This table holds minimum direct gaps for 7 crystals of space group R3m that contain sulfur. The calculations used HSE06 as implemented in VASP. Before the calculations, the structures were relaxed with PBEsol. Unlike the other columns, the mean atomic mass follows directly from the formula.

| crystal | mean atomic mass (u) | minimum direct gap (eV) |
|---|---|---|
| HgPbSeS | 129.7 | 1.36 |
| SnPb4TeS4 | 120.3 | 0.57 |
| Zn5Te2Se2S | 77.2 | 1.47 |
| CsS3I | 71.2 | 2.53 |
| CsS3Br | 61.8 | 2.63 |
| CsS3Cl | 52.9 | 2.96 |
| CsS3F | 49.6 | 3.00 |

In most cases, the crystal with the larger minimum direct gap has the lower mean atomic mass. The trend fails for HgPbSeS and SnPb4TeS4. HgPbSeS has the larger minimum direct gap of the two, 1.36 eV against 0.57 eV. Still, its mean atomic mass is higher, at 129.7 u against 120.3 u. Of the crystals, 4 contain caesium. Their mean minimum direct gap is 2.78 eV, against 1.13 eV for the others.